Crystals of three elements: band gap and effective electron mass

This table covers 6 crystals of three elements. For each of them it gives the band gap and effective electron mass. The values come from optB86b-vdW calculations run in VASP. The calculations used structures relaxed earlier with rVV10.

| crystal | structure | band gap (eV) | electron mass (mₑ) |
|---|---|---|---|
| AlB3N4 | Amm2 | 2.45 | 0.91 |
| PTeS2 | P1 | 0.83 | 0.37 |
| Sc2Ge2Te5 | P-3m1 | 0.72 | 0.53 |
| AlB3As4 | Amm2 | 0.47 | 0.31 |
| GeSnS4 | P-3m1 | 0.45 | 0.41 |
| AlB3P4 | Amm2 | 0.40 | 0.31 |

In most pairs of crystals, the one with the larger band gap also has the larger effective electron mass. Compare PTeS2 with Sc2Ge2Te5. PTeS2 has the larger band gap of the two, 0.83 eV against 0.72 eV. Its effective electron mass is still smaller, 0.37 mₑ against 0.53 mₑ. This pair is an exception.